For 9 crystals that contain chlorine, r2SCAN+D3(BJ) calculations in the unnamed plane-wave code yield the birefringence, refractive index and volume per atom shown in the table.

| crystal | structure | birefringence, extraordinary less ordinary index | long-wavelength refractive index | volume per atom (Å³) |
|---|---|---|---|---|
| Ag4Br3Cl | P-43m | 0.0000 | 1.98 | 28.86 |
| Ag4BrCl3 | P-43m | 0.0000 | 1.92 | 27.10 |
| AgCl | zinc blende | 0.0000 | 1.89 | 26.26 |
| CdCl2 | CdI2 type | -0.1530 | 1.81 | 24.83 |
| CdCl2 | R-3m | -0.1500 | 1.81 | 24.83 |
| CaClF | P4/nmm | -0.0294 | 1.71 | 16.82 |
| BaClF | P4/nmm | -0.0116 | 1.68 | 23.09 |
| SrCl2 | fluorite | 0.0000 | 1.67 | 28.04 |
| SrClF | P4/nmm | -0.0174 | 1.67 | 19.49 |

A larger volume per atom usually goes with a higher birefringence in this set. Compare CdCl2 (CdI2 type) and SrClF. The volume per atom of CdCl2 (CdI2 type) is larger, 24.83 Å³ against 19.49 Å³, yet its birefringence of -0.1530 is lower than the -0.0174 of SrClF.